Elastic constant C44, elastic constant C11, Debye temperature and formation energy of crystals of space group P4/mbm

For 7 crystals of space group P4/mbm, elastic constant C44, elastic constant C11, Debye temperature and formation energy were calculated with PET-MAD-S 1.6 in UPET, and the table gives the results.

```
crystal   C44 (GPa)  C11 (GPa)  elastic Debye temperature (K)  formation energy (eV/atom)
Zr2TiSi2     105.98      236.7                          511.1                     −0.9232
YB2C2         73.65      451.6                          745.6                     −0.5907
Th3Al2        43.49      105.2                          169.1                     −0.3174
Rb3SiH7        8.05       25.8                          232.6                     −0.2191
KAsTe2         6.89       21.9                          139.9                     −0.3313
KCaI3          6.81       23.8                          141.0                     −1.9168
Cs2IF          6.46       19.5                          118.6                     −2.3198
```

Crystals with a higher Debye temperature mostly have a higher elastic constant C11 as well. Rb3SiH7 and Th3Al2 go against this tendency. The Debye temperature of Rb3SiH7 is 232.6 K and that of Th3Al2 is 169.1 K, but the elastic constant C11 of Rb3SiH7, 25.8 GPa, is lower than that of Th3Al2, 105.2 GPa. Of all entries, YB2C2 has the highest Debye temperature (745.6 K) and Cs2IF the lowest (118.6 K).